# Films with (001) faces that contain sulfur: electron affinity, ionisation energy and mean nearest-neighbour distance

For 11 films with (001) faces that contain sulfur, electron affinity, ionisation energy and mean nearest-neighbour distance were calculated with PBE using Quantum ESPRESSO. The results are listed below.

| crystal | crystal structure | film | electron affinity (eV) | ionisation energy (eV) | mean nearest-neighbour distance (Å) |
|---|---|---|---|---|---|
| Si5S2O8(001) | – | 9 Å, S at the surface | 4.17 | 7.1 | 1.668 |
| Ti3S2O4(001) | – | 9 Å, S at the surface | 5.50 | 6.1 | 1.927 |
| OsS2(001) | Pa-3 | 11.3 Å | 4.56 | 4.9 | 2.279 |
| Co2SbAsS2(001) | P2_1 | 11.5 Å | 4.56 | 4.8 | 2.283 |
| BiS2(001) | C2/m | 4.4 Å | 4.12 | 5.6 | 2.405 |
| SnS2(001) | Fd-3m | 7.9 Å | 5.06 | 6.0 | 2.541 |
| BaAg2SnS4(001) | I222 | 12.5 Å | 4.12 | 5.0 | 2.543 |
| SrMgS2(001) | – | 12 Å, Mg at the surface | 4.26 | 6.0 | 2.679 |
| PbS(001) | rock salt | 6.0 Å | 2.85 | 4.5 | 2.700 |
| SrPbS2(001) | – | 12 Å, Pb at the surface | 3.24 | 4.7 | 2.862 |
| BaSrS2(001) | – | 12 Å, Ba at the surface | 1.57 | 3.8 | 3.028 |

The highest ionisation energy in the table belongs to Si5S2O8(001) at 7.1 eV, the lowest to BaSrS2(001) at 3.8 eV. Crystals with a larger mean nearest-neighbour distance mostly have a lower ionisation energy.

Compare SrMgS2(001) and Co2SbAsS2(001): SrMgS2(001) has the larger mean nearest-neighbour distance (2.679 Å, 2.283 Å), yet its ionisation energy of 6.0 eV is higher than that of Co2SbAsS2(001), 4.8 eV. For SrMgS2(001) and PbS(001), mean nearest-neighbour distance is nearly equal at 2.679 Å and 2.700 Å, while ionisation energy differs clearly, 6.0 eV against 4.5 eV.